Below you will find formation energy and mean nearest-neighbour distance of 14 crystals of space group Imm2. The numbers come from r2SCAN+rVV10 calculations run in the unnamed code. The mean atomic mass in the table is not a calculated result. It follows directly from the formula.

```
crystal       formation energy (eV/atom)  mean nearest-neighbour distance (Å)  mean atomic mass (u)
Hg5TeSe3S                          −0.21                                 2.65                 140.0
SiSn                                0.22                                 2.48                  73.4
ZrHf2CN2                           −1.77                                 2.26                  81.4
Ga3As2P                            −0.46                                 2.39                  65.0
CaHf2PbO6                          −3.24                                 2.15                  70.0
TiTa2CrO8                          −3.04                                 1.97                  49.1
BaHf2PbO6                          −3.27                                 2.16                  79.8
Nb3MoS8                            −1.22                                 2.45                  52.6
HfNb3O8                            −3.04                                 2.00                  48.8
SrHf2PbO6                          −3.26                                 2.17                  74.8
Si5Ge4C                             0.13                                 2.20                  44.3
TiZn2Ni2SiO8                       −2.17                                 1.83                  32.3
CoNiIrSi6                          −0.46                                 2.32                  53.2
MgZnAl2Ga2O8                       −2.68                                 1.93                  29.4
```

Sorting by formation energy mostly sorts by mean nearest-neighbour distance as well: crystals with a higher formation energy generally show a larger mean nearest-neighbour distance. Compare TiZn2Ni2SiO8 with BaHf2PbO6: TiZn2Ni2SiO8 has the higher formation energy, −2.17 eV/atom against −3.27 eV/atom, and still its mean nearest-neighbour distance is smaller, 1.83 Å against 2.16 Å. For CaHf2PbO6 −3.24 eV/atom, SrHf2PbO6 −3.26 eV/atom, BaHf2PbO6 −3.27 eV/atom, with one element stepping down the periodic table, the formation energy goes down at every step. Crystals that contain oxygen (7 of them) average −2.96 eV/atom in formation energy, compared with −0.54 eV/atom for the remainder.